For 12 single layers, the minimum direct gap and mean nearest-neighbour distance shown below come from calculations with MS2, run in GPAW 26.7.0.

```
crystal    minimum direct gap (eV)  mean nearest-neighbour distance (Å)
InGeBiTe4                      0.9                               2.9266
Sc2Te2Se                       1.5                               2.7870
GeSb2Se4                       0.4                               2.7546
InSbSe3                        1.4                               2.7523
SbAsSe3                        1.0                               2.7172
MoTe2                          1.2                               2.7001
PtTe2                          1.2                               2.6623
GaIn3Se4                       2.1                               2.5709
HfS2                           2.3                               2.5408
WMoS4                          1.8                               2.4025
SnO                            3.4                               2.2169
BN                             5.2                               1.4421
```

InGeBiTe4 tops the list for mean nearest-neighbour distance with 2.9266 Å, while BN comes last with 1.4421 Å. By and large, the larger the minimum direct gap, the smaller the mean nearest-neighbour distance. Sc2Te2Se and SbAsSe3 go against this tendency. Sc2Te2Se has the larger minimum direct gap (1.5 eV against 1.0 eV), yet its mean nearest-neighbour distance is larger than that of SbAsSe3: 2.7870 Å compared with 2.7172 Å.